Calculated band gaps of crystals with the fluorite structure

This table presents the band gaps of 9 crystals with the fluorite structure. The values were computed with HSE06@PBE using GPAW. The atomic positions and cell shapes had been optimized beforehand with PBE. The mean atomic mass is not a result of the calculations but follows directly from the chemical formula.

```
crystal  mean atomic mass (u)  band gap (eV)
CaF2                       26          9.197
BaF2                       58          8.644
BaCl2                      69          6.709
PbF2                       82          5.743
BaBr2                      99          5.577
HfO2                       70          5.538
SnF2                       52          4.469
BaI2                      130          4.463
SrI2                      114          4.056
```

A higher mean atomic mass is usually accompanied by a smaller band gap in this table. An exception is PbF2 compared with SnF2. Its mean atomic mass is higher: 82 u versus 52 u. Its band gap is larger: 5.743 eV versus 4.469 eV. Descending one group of the periodic table, as in BaF2 8.644 eV, BaCl2 6.709 eV, BaBr2 5.577 eV, BaI2 4.463 eV, the band gap falls steadily.